MACE 0.3.16 calculations with MACE-MPA-0 gave the density and maximum zone-centre phonon frequency without LO shift of the 11 crystals of two elements set out in the table.

| crystal | structure | density (g/cm³) | max. phonon at Γ, no LO shift (cm⁻¹) |
|---|---|---|---|
| VGa2 | P6_222 | 7.005 | 228.10 |
| Mg7Hf | Fm-3m | 3.195 | 236.33 |
| AgPt3 | Cu3Au type | 18.112 | 176.55 |
| InPd | CsCl type | 10.299 | 131.45 |
| Ta2W3 | C2/m | 17.974 | 178.36 |
| TaW2 | Fmmm | 18.112 | 183.75 |
| VCu3 | Pmmn | 7.960 | 229.68 |
| Si5Ge3 | Cmm2 | 3.482 | 406.70 |
| AuW | CsCl type | 18.754 | 95.11 |
| Ge5C7 | P3m1 | 5.315 | 1009.15 |
| MgNi | CsCl type | 4.865 | 252.20 |

Density runs from 3.195 g/cm³ for Mg7Hf up to 18.754 g/cm³ for AuW. There is a general tendency in the table for a higher density to go with a lower maximum zone-centre phonon frequency without LO shift, although it does not hold for every pair. Compare Ge5C7 and Mg7Hf. Although Ge5C7 has the higher density (5.315 g/cm³, with 3.195 g/cm³ for Mg7Hf), its maximum zone-centre phonon frequency without LO shift is higher, at 1009.15 cm⁻¹ against 236.33 cm⁻¹. Another pair that goes against the trend is TaW2 and InPd. The density of TaW2 is higher (18.112 g/cm³ vs 10.299 g/cm³), but its maximum zone-centre phonon frequency without LO shift of 183.75 cm⁻¹ is higher than the 131.45 cm⁻¹ of InPd. Mean density: 18.280 g/cm³ for the 3 crystals that contain tungsten, 7.529 g/cm³ for all the others.